Calculated band gap and effective electron mass of crystals that contain barium

Calculated values of band gap and effective electron mass are given below for 13 crystals that contain barium. All were obtained with PBE using CP2K. The calculations were performed on structures previously relaxed at the LDA level.

| crystal | structure | band gap (eV) | electron mass (mₑ) |
|---|---|---|---|
| BaSrZrSnO6 | Pmmm | 3.679 | 0.39 |
| BaSrZr2O6 | P4/mmm | 3.298 | 0.46 |
| BaSrHf2O6 | Fm-3m | 3.857 | 0.46 |
| Ba4Hf2TiPbO12 | I4/mmm | 2.174 | 0.59 |
| BaSrTe2O6 | Pm | 2.064 | 1.40 |
| Ba3ZrHf2O9 | P4/mmm | 3.471 | 0.50 |
| BaSrTi2O6 | P4/mmm | 1.827 | 0.54 |
| BaSrZr2O6 | Pmm2 | 3.288 | 0.55 |
| BaSrZrPbO6 | Pmmm | 1.907 | 0.30 |
| Ba2TaBiO6 | I4/m | 2.645 | 0.55 |
| BaSnS2 | P2_1/c | 1.708 | 0.36 |
| BaSrZr2O6 | Fm-3m | 3.390 | 0.47 |
| BaHf2PbO6 | P4/mmm | 3.677 | 0.76 |

The largest effective electron mass in the table is found for BaSrTe2O6 (1.40 mₑ), the smallest for BaSrZrPbO6 (0.30 mₑ). The values in the table give no indication of a clear link between the effective electron mass and the band gap.